## Calculated Debye temperature, density, maximum zone-centre phonon frequency without LO shift and minimum optical phonon frequency of crystals that contain selenium

The 7 crystals that contain selenium below are listed with their Debye temperature, density, maximum zone-centre phonon frequency without LO shift and minimum optical phonon frequency, computed by PET-MAD-S 1.6+D3(BJ) in UPET.

| crystal | elastic Debye temperature (K) | density (g/cm³) | max. phonon at Γ, no LO shift (cm⁻¹) | min. optical phonon at Γ (cm⁻¹) |
|---|---|---|---|---|
| Hg7Se2S5 (I-4m2) | 138 | 7.7 | 255.0 | 17.0 |
| Cd2Hg2SeS3 (Pmm2) | 159 | 6.4 | 274.4 | 18.2 |
| Sb2Te2Se (Cm) | 177 | 6.2 | 187.7 | 34.1 |
| Cd4HgTe3Se2 (R3m) | 154 | 6.2 | 183.5 | 17.5 |
| ZnCd4Te4Se (I-4m2) | 171 | 5.7 | 188.5 | 29.2 |
| Mg3Te2Se (I-4m2) | 214 | 3.7 | 311.7 | 52.8 |
| Mg5PbSe3S3 (Cm) | 203 | 3.6 | 384.6 | 32.4 |

Crystals with a higher density tend to have a lower Debye temperature. The trend does not hold for Cd2Hg2SeS3 relative to Cd4HgTe3Se2: density 6.4 g/cm³ against 6.2 g/cm³, Debye temperature 159 K against 154 K. The crystal with the higher density thus has the higher Debye temperature.